**Density and lattice parameter a across crystals of space group I-42m that contain germanium**

For 11 crystals of space group I-42m that contain germanium, the density and lattice parameter a were computed at the LDA level with GPAW. The table gives the results.

```
crystal	density (g/cm³)	a (Å)
Na2SrGeS4	3.077	7.0317
SrLi2GeS4	3.174	6.4677
In4GeSb2Se	5.774	6.2569
ZnCu2GeTe4	6.286	5.9134
Al4GeSb2Se	4.057	5.9017
Ga4GeSb2Se	5.509	5.8776
Ga4Fe2WMoGe4	8.737	5.6169
ZnCu2GeSe4	5.812	5.4982
ZnCu2GeS4	4.620	5.2046
Hf4SiGe3S4	9.204	5.0101
Hf4Si3GeS4	8.623	4.9518
```

In most pairs of crystals, the one with the higher density has the smaller lattice parameter a. An exception appears between ZnCu2GeTe4 (density 6.286 g/cm³, lattice parameter a 5.9134 Å) and ZnCu2GeS4 (density 4.620 g/cm³, lattice parameter a 5.2046 Å). The density is higher for ZnCu2GeTe4, but its lattice parameter a is larger. A further exception is In4GeSb2Se: its density of 5.774 g/cm³ is higher than the 4.057 g/cm³ of Al4GeSb2Se, yet its lattice parameter a (6.2569 Å) is larger than that of Al4GeSb2Se (5.9017 Å).

With LDA, calculated volumes usually come out slightly too small, and densities correspondingly slightly too high.